The ionisation energy, electron affinity and minimum direct gap listed here for 12 films with (11-20) faces are calculated values (r2SCAN, the unnamed code). Structures were relaxed beforehand with LDA.

| crystal | crystal structure | film | ionisation energy (eV) | electron affinity (eV) | minimum direct gap (eV) |
|---|---|---|---|---|---|
| Zr2SN2(11-20) | P6_3/mmc | 7.1 Å | 5.9 | 3.86 | 2.00 |
| In2S3(11-20) | R-3 | 6.5 Å | 6.5 | 4.39 | 2.21 |
| In4As3N(11-20) | R3m | 8.1 Å | 5.3 | 4.37 | 0.89 |
| SiGe3(11-20) | R3m | 11.8 Å, H-capped | 4.5 | 3.36 | 1.15 |
| MgSiO3(11-20) | R-3 | 9.4 Å | 7.0 | 2.48 | 4.52 |
| Ga5AsP2N2(11-20) | R3m | 3.6 Å | 5.9 | 3.36 | 2.58 |
| MgSnTeS(11-20) | R3m | 10.1 Å | 4.6 | 3.74 | 0.81 |
| MgSnN2(11-20) | R3m | 10.1 Å | 5.1 | 4.60 | 0.48 |
| Si3Ge3Sn2C2(11-20) | R3m | 3.7 Å | 4.7 | 4.40 | 0.50 |
| Ga2AsP(11-20) | R3m | 7.8 Å | 5.4 | 4.06 | 1.85 |
| Hg2AsI(11-20) | R3m | 4.4 Å | 5.8 | 3.37 | 2.45 |
| Al2InBSb4(11-20) | R3m | 8.4 Å | 4.8 | 4.10 | 0.87 |

Crystals with a larger electron affinity tend to have a smaller minimum direct gap. Not every pair fits. Although the electron affinity of In2S3(11-20) is larger than that of MgSnTeS(11-20) (4.39 eV, 3.74 eV), its minimum direct gap, 2.21 eV, is larger than the 0.81 eV of MgSnTeS(11-20). Averaged over the 3 crystals that contain indium, the electron affinity is 4.29 eV, against 3.69 eV for the rest.